# Maximum atomic spin moment and band gap on the k-point mesh of crystals that contain oxygen

For 11 crystals that contain oxygen I have computed the maximum atomic spin moment and band gap on the k-point mesh with PBE+U, using VASP 6.6.1. The results are collected in the table below. Zero stands for any gap under 0.1 eV.

| crystal | max. spin moment of an atom (μB) | gap on the k-point mesh (eV) |
|---|---|---|
| Y4TiFe2O10 (I4/mmm) | 4.08 | 0.00 |
| SrYV2O6 (Pmn2_1) | 1.47 | 0.00 |
| Al3NiO6 (Pc) | 1.43 | 0.00 |
| LiMn4InO10 (Pm) | 3.82 | 0.17 |
| K2MnB4O9 (C2) | 3.17 | 0.95 |
| V2Ag2HgO7 (P-42_1m) | 0.00 | 1.30 |
| Cs2Co2O3 (Pnma) | 2.50 | 1.72 |
| Y3Fe5GeO14 (P3) | 4.25 | 2.36 |
| K3FeAs2O8 (C2/c) | 4.34 | 2.37 |
| KLi2FeO3 (Cmcm) | 4.11 | 3.09 |
| GdNbO4 (C2/c) | 6.84 | 3.53 |

I find that band gap on the k-point mesh and maximum atomic spin moment tend to rise together: where the band gap on the k-point mesh is larger, the maximum atomic spin moment is usually larger as well. Consider V2Ag2HgO7 and Y4TiFe2O10. The band gap on the k-point mesh is 1.30 eV for V2Ag2HgO7 and 0.00 eV for Y4TiFe2O10, so V2Ag2HgO7 has the larger band gap on the k-point mesh. Its maximum atomic spin moment, however, is smaller: 0.00 μB, as against 4.08 μB.

These results do not tell us which of the crystals can be made in practice. Several of them exist only as calculated structures.